# Calculated outward shift of the neighbours, maximum shift of a host atom and defect formation energy of point defects in crystals that contain arsenic

We calculated the outward shift of the neighbours, maximum shift of a host atom and defect formation energy of 6 point defects in crystals that contain arsenic with PET-MAD-S 1.6 in UPET. The table collects the results.

```json
[
  {"crystal": "SrAgAs", "crystal structure": "P6_3/mmc", "defect": "Ag vacancy, cell of 23 atoms", "mean outward shift of neighbours (Å)": 0.0, "max. shift of a host atom (Å)": 0.1, "defect formation energy (eV)": 0.266},
  {"crystal": "AlIn3Sb3As", "crystal structure": "R3m", "defect": "As-on-Al antisite, cell of 32 atoms", "mean outward shift of neighbours (Å)": 0.1, "max. shift of a host atom (Å)": 0.2, "defect formation energy (eV)": 0.521},
  {"crystal": "In6As5P", "crystal structure": "P3m1", "defect": "In vacancy (site 1 of 6), cell of 35 atoms", "mean outward shift of neighbours (Å)": -0.2, "max. shift of a host atom (Å)": 0.3, "defect formation energy (eV)": 3.986},
  {"crystal": "CaPd2As2", "crystal structure": "I4/mmm", "defect": "As-on-Pd antisite, cell of 25 atoms", "mean outward shift of neighbours (Å)": 0.2, "max. shift of a host atom (Å)": 0.3, "defect formation energy (eV)": 2.325},
  {"crystal": "AlInSbAs", "crystal structure": "R3m", "defect": "In-on-Sb antisite, cell of 28 atoms", "mean outward shift of neighbours (Å)": -0.1, "max. shift of a host atom (Å)": 0.4, "defect formation energy (eV)": 1.413},
  {"crystal": "AlGaSbAs", "crystal structure": "R3m", "defect": "Sb vacancy, cell of 27 atoms", "mean outward shift of neighbours (Å)": -0.3, "max. shift of a host atom (Å)": 0.6, "defect formation energy (eV)": 2.910}
]
```

In general, the defect formation energy is higher for crystals whose maximum shift of a host atom is larger. The In-on-Sb antisite in AlInSbAs runs against this tendency: its maximum shift of a host atom is larger than that of the In vacancy in In6As5P (0.4 Å vs. 0.3 Å), but its defect formation energy is lower (1.413 eV vs. 3.986 eV).